The values of minimum direct gap and effective electron mass in this table are calculated, not measured. They come from GLLB-SC runs in GPAW for 10 crystals of space group Cm. The crystal structures had been relaxed with PBE before these calculations.

```
crystal       minimum direct gap (eV)  electron mass (mₑ)
Sc2AlGaO6                         6.5                0.49
Al2GaN3                           5.0                0.27
HfTi3O8                           4.5                0.91
HfSi4C5                           2.6                0.54
Si4SnC5                           2.4                0.31
Zn2CdSe2S                         1.9                0.13
Zn2Cd4Te3Se3                      1.1                0.09
Ge5Te4S                           1.1                0.24
Ge4SnTe4S                         0.7                0.19
Ge2Sb2Te3Se2                      0.6                0.23
```

Sc2AlGaO6 has the largest minimum direct gap in the table, at 6.5 eV. Ge2Sb2Te3Se2 has the smallest, at 0.6 eV. Where the effective electron mass is larger, the minimum direct gap is mostly larger too. Ge2Sb2Te3Se2 has a larger effective electron mass than Zn2Cd4Te3Se3, at 0.23 mₑ against 0.09 mₑ. Yet its minimum direct gap is smaller, at 0.6 eV against 1.1 eV. The 4 crystals that contain tellurium have a mean minimum direct gap of 0.9 eV. The others have a mean of 3.8 eV.